The table lists the minimum direct gap, effective electron mass and effective hole mass of 14 crystals that contain phosphorus, calculated with PBEsol+D3(BJ) in GPAW. The calculations use geometries relaxed earlier with PBEsol. The mean atomic mass is computed from the formula and is not an output of the calculations.

| crystal | structure | minimum direct gap (eV) | electron mass (mₑ) | hole mass (mₑ) | mean atomic mass (u) |
|---|---|---|---|---|---|
| Ga8SbAs6P | Pmm2 | 0.4 | 0.030 | 0.1 | 72.5 |
| Ga5SbAs2P2 | Cm | 0.5 | 0.051 | 0.1 | 68.2 |
| GaIn4P5 | Imm2 | 0.7 | 0.059 | 0.1 | 68.4 |
| Ga2InAsP2 | Imm2 | 0.7 | 0.061 | 0.1 | 65.2 |
| Ga5InAs3P3 | Cm | 0.7 | 0.080 | 0.2 | 65.1 |
| Ga6SbAsP4 | Cm | 0.8 | 0.091 | 0.2 | 61.6 |
| Na4HgP2 | R-3m | 1.1 | 0.220 | 0.7 | 50.6 |
| BP | zinc blende | 3.4 | 0.295 | 0.3 | 20.9 |
| Al3AsP2 | P3m1 | 2.4 | 0.309 | 0.3 | 36.3 |
| GaP | zinc blende | 1.9 | 0.310 | 0.2 | 50.3 |
| SrZn2P2 | P-3m1 | 0.9 | 0.323 | 0.2 | 56.1 |
| Al2GaAs2P | P3m1 | 1.4 | 0.328 | 0.2 | 50.8 |
| NaLaMg4P4 | P2/m | 0.9 | 0.418 | 0.4 | 38.3 |
| Ca2PI | R-3m | 1.8 | 0.433 | 0.6 | 59.5 |

In general, a higher mean atomic mass goes with a smaller minimum direct gap in this table. The tendency does not hold for Ca2PI and NaLaMg4P4. Although Ca2PI has a higher mean atomic mass (59.5 u against 38.3 u), its minimum direct gap is larger (1.8 eV against 0.9 eV).